We consider 8 oxygen vacancies. For each of them, maximum shift of a host atom and outward shift of the neighbours were calculated with PET-OMAD-S, using UPET 0.3.1.

```
crystal	crystal structure	defect	max. shift of a host atom (Å)	mean outward shift of neighbours (Å)
MgZn3O4	Pm-3m	O vacancy (next to 6 Zn), cell of 31 atoms	0.1	-0.1
HfTiPb2O6	P4mm	O vacancy (next to 1 Hf and 1 Ti), cell of 29 atoms	0.3	0.1
Ag2O	Pn-3m	O vacancy, cell of 47 atoms	0.4	-0.4
ReO3	ReO3 type	O vacancy, cell of 31 atoms	0.1	0.1
SnO2	P3_221	O vacancy, cell of 26 atoms	0.3	-0.3
SiO2	P6_322	O vacancy (site 1 of 2), cell of 35 atoms	0.6	-0.3
ZrHfO4	P-4m2	O vacancy (next to 2 Hf), cell of 23 atoms	0.1	-0.1
ZnCdW2O8	P2	O vacancy (site 2 of 4), cell of 23 atoms	1.1	-0.3
```

A tendency appears when we sort by the outward shift of the neighbours. As the outward shift of the neighbours becomes larger, the maximum shift of a host atom mostly becomes smaller. The O vacancy in HfTiPb2O6 and the O vacancy in MgZn3O4 run against this tendency. Although the O vacancy in HfTiPb2O6 has the larger outward shift of the neighbours (0.1 Å, compared with -0.1 Å for the O vacancy in MgZn3O4), its maximum shift of a host atom of 0.3 Å is larger than the 0.1 Å of the O vacancy in MgZn3O4. Next, compare the O vacancy in ZnCdW2O8 with the O vacancy in Ag2O. This comparison also goes against the tendency. The outward shift of the neighbours is -0.3 Å for the O vacancy in ZnCdW2O8 and -0.4 Å for the O vacancy in Ag2O, so the outward shift of the neighbours of the O vacancy in ZnCdW2O8 is larger. The maximum shift of a host atom is 1.1 Å for the O vacancy in ZnCdW2O8 and 0.4 Å for the O vacancy in Ag2O. Thus the maximum shift of a host atom of the O vacancy in ZnCdW2O8 is larger than that of the O vacancy in Ag2O.